**Point defects in crystals that contain phosphorus: calculated defect formation energy, maximum shift of a host atom and outward shift of the neighbours**

All entries in the table below, the defect formation energy, maximum shift of a host atom and outward shift of the neighbours of 9 point defects in crystals that contain phosphorus, are results of calculations with r2SCAN performed in VASP.

<table>
<tr><th>crystal</th><th>crystal structure</th><th>defect</th><th>defect formation energy (eV)</th><th>max. shift of a host atom (Å)</th><th>mean outward shift of neighbours (Å)</th></tr>
<tr><td>AlGaPN</td><td>P3m1</td><td>N vacancy, cell of 35 atoms</td><td>2.758</td><td>0.4</td><td>0.032</td></tr>
<tr><td>Al3BAs2P2</td><td>P3m1</td><td>Al-on-As antisite (next to 1 Al and 3 B), cell of 32 atoms</td><td>2.063</td><td>0.1</td><td>0.073</td></tr>
<tr><td>B3AsP2</td><td>I-4m2</td><td>B vacancy (next to 4 P), cell of 29 atoms</td><td>4.180</td><td>0.1</td><td>0.042</td></tr>
<tr><td>Ga3In2Sb2P3</td><td>R3m</td><td>Sb-on-Ga antisite (next to 4 P), cell of 30 atoms</td><td>1.708</td><td>0.3</td><td>0.214</td></tr>
<tr><td>SrSnP</td><td>P4/nmm</td><td>Sr vacancy, cell of 23 atoms</td><td>4.637</td><td>0.1</td><td>0.013</td></tr>
<tr><td>In2AsP</td><td>P-4m2</td><td>In-on-P antisite, cell of 32 atoms</td><td>2.484</td><td>0.3</td><td>0.168</td></tr>
<tr><td>Al3As2P</td><td>I-4m2</td><td>P-on-Al antisite (next to 4 As), cell of 30 atoms</td><td>3.242</td><td>0.1</td><td>0.069</td></tr>
<tr><td>GaIn3Sb3P</td><td>Amm2</td><td>In-on-Ga antisite, cell of 32 atoms</td><td>0.113</td><td>0.1</td><td>0.134</td></tr>
<tr><td>Al5SbAs2P2</td><td>Imm2</td><td>P vacancy (site 2 of 2), cell of 29 atoms</td><td>4.743</td><td>0.2</td><td>-0.150</td></tr>
</table>

The defect formation energy and the outward shift of the neighbours broadly run against each other: where the defect formation energy is higher, the outward shift of the neighbours is usually smaller. A counterexample is provided by the B vacancy in B3AsP2 and the N vacancy in AlGaPN. With a defect formation energy of 4.180 eV, the B vacancy in B3AsP2 lies above the N vacancy in AlGaPN at 2.758 eV, but its outward shift of the neighbours, at 0.042 Å, is larger than the 0.032 Å found for the N vacancy in AlGaPN. A useful split is between the 3 crystals that contain indium and the others. The mean defect formation energy is 1.435 eV for the former and 3.604 eV for the latter. We treat the defects as neutral, and take the pure elements as the source and sink of the exchanged atoms.